### Crystals that contain chlorine: minimum direct gaps

The table lists minimum direct gaps for 10 crystals that contain chlorine, calculated with G0W0@PBE in VASP. The geometries were taken from an earlier relaxation with PBEsol. The mean atomic mass is not a result of the calculations. It follows directly from the formula.

| crystal | minimum direct gap (eV) | mean atomic mass (u) |
|---|---|---|
| Cs2Ge2Br3Cl3 (Cm) | 1.471 | 75.7 |
| PbICl (half-Heusler) | 3.503 | 123.2 |
| CsCdCl3 (cubic perovskite) | 4.389 | 70.3 |
| HfBN2Cl (I-4m2) | 4.482 | 50.6 |
| NaAgCl2 (R-3m) | 4.565 | 50.4 |
| K2TiCl6 (Fm-3m) | 4.635 | 37.6 |
| K2AgCl3 (P-3m1) | 4.896 | 48.7 |
| BaClF (P4/nmm) | 7.922 | 63.9 |
| NaLiCl2 (P4/mmm) | 8.376 | 25.2 |
| LiCl (wurtzite) | 8.891 | 21.2 |

For the minimum direct gap, the two ends of the table are Cs2Ge2Br3Cl3 at 1.471 eV and LiCl at 8.891 eV. The mean atomic mass and the minimum direct gap tend to move in opposite directions: a higher mean atomic mass usually comes with a smaller minimum direct gap. An exception appears with BaClF (mean atomic mass 63.9 u, minimum direct gap 7.922 eV) and NaAgCl2 (mean atomic mass 50.4 u, minimum direct gap 4.565 eV): the crystal with the higher mean atomic mass, BaClF, has the larger minimum direct gap.